# Computed distance to the site's neighbours and change in volume per atom for aluminium-doped crystals

In the following table, 18 aluminium-doped crystals are compared by their distance to the site's neighbours and change in volume per atom, as calculated with SevenNet-0 in SevenNet 0.13.0.

| crystal | crystal structure | defect | mean distance to neighbours (Å) | change in volume (%) |
|---|---|---|---|---|
| Si4Ge3C | P-43m | Al-doped, cell of 32 atoms | 1.98 | 0.3 |
| CoNiPt | P3m1 | Al-doped, cell of 27 atoms | 2.63 | −1.1 |
| SiGeO4 | I-4 | Al-doped, cell of 30 atoms | 1.75 | 3.9 |
| RuSi | P2_12_12_1 | Al-doped, +1.5% biaxial strain in the (001) plane, cell of 32 atoms | 2.71 | 0.4 |
| Si3Sn | Cm | Al-doped, cell of 24 atoms | 2.56 | 0.6 |
| Ge | P4_32_12 | Al-doped, cell of 24 atoms | 2.64 | −1.4 |
| ScFeBi2O6 | R3 | Al-doped, cell of 40 atoms | 1.98 | −1.5 |
| CrCuS2 | R3m | Al-doped, cell of 28 atoms | 2.48 | 0.5 |
| Fe2SiO4 | spinel | Al-doped, cell of 28 atoms | 1.80 | 0.2 |
| TlPbI3 | Cmcm | Al-doped, cell of 30 atoms | 2.84 | −0.9 |
| GeSn4 | C2/m | Al-doped, cell of 30 atoms | 2.71 | −1.4 |
| TiSi2 | Cmcm | Al-doped, cell of 30 atoms | 2.78 | 0.5 |
| MgZnF4 | P-42_1m | Al-doped, cell of 24 atoms | 1.86 | −2.5 |
| Ge2SiN4 | Imma | Al-doped, cell of 28 atoms | 2.00 | 1.4 |
| Ni | fcc | Al-doped, cell of 27 atoms | 2.49 | 0.5 |
| TaCo2 | P6_3/mmc | Al-doped, cell of 36 atoms | 2.40 | 0.8 |
| ZnO | P4_2/mnm | Al-doped, cell of 32 atoms | 1.81 | −0.5 |
| ZrCo2 | cubic Laves | Al-doped, cell of 24 atoms | 2.44 | 1.2 |

- Within this set, the distance to the site's neighbours does not follow the change in volume per atom in any recognizable way.
- Values of the change in volume per atom extend from 3.9 % in the case of Al-doped SiGeO4 to −2.5 % in the case of Al-doped MgZnF4.
- For the 7 crystals that contain silicon, the mean change in volume per atom comes to 1.0 %, whereas the other crystals average −0.6 %.